### Single layers, calculated effective hole mass, band gap and electron affinity

The effective hole mass, band gap and electron affinity of 6 single layers were calculated with r2SCAN, using VASP 6.6.1, and are given in the table. Structures were relaxed beforehand with LDA.

<table>
<tr><th>crystal</th><th>hole mass (mₑ)</th><th>band gap (eV)</th><th>electron affinity (eV)</th></tr>
<tr><td>Sb2S3</td><td>1.7</td><td>1.4</td><td>4.0</td></tr>
<tr><td>MnSnP2S6</td><td>0.7</td><td>1.5</td><td>4.0</td></tr>
<tr><td>MnSnP2Se6</td><td>0.5</td><td>1.1</td><td>4.0</td></tr>
<tr><td>MnSnP2Se4S2</td><td>0.5</td><td>1.2</td><td>3.9</td></tr>
<tr><td>Cd2SeS</td><td>0.3</td><td>0.8</td><td>4.3</td></tr>
<tr><td>Ge2SeS</td><td>0.1</td><td>1.2</td><td>3.1</td></tr>
</table>

A larger band gap generally goes with a larger effective hole mass here, though not in every case. One exception: the band gap of Ge2SeS is larger than that of MnSnP2Se6, 1.2 eV against 1.1 eV, yet its effective hole mass, 0.1 mₑ, is smaller than 0.5 mₑ. Of all entries, MnSnP2S6 has the largest band gap, 1.5 eV, and Cd2SeS the smallest band gap, 0.8 eV.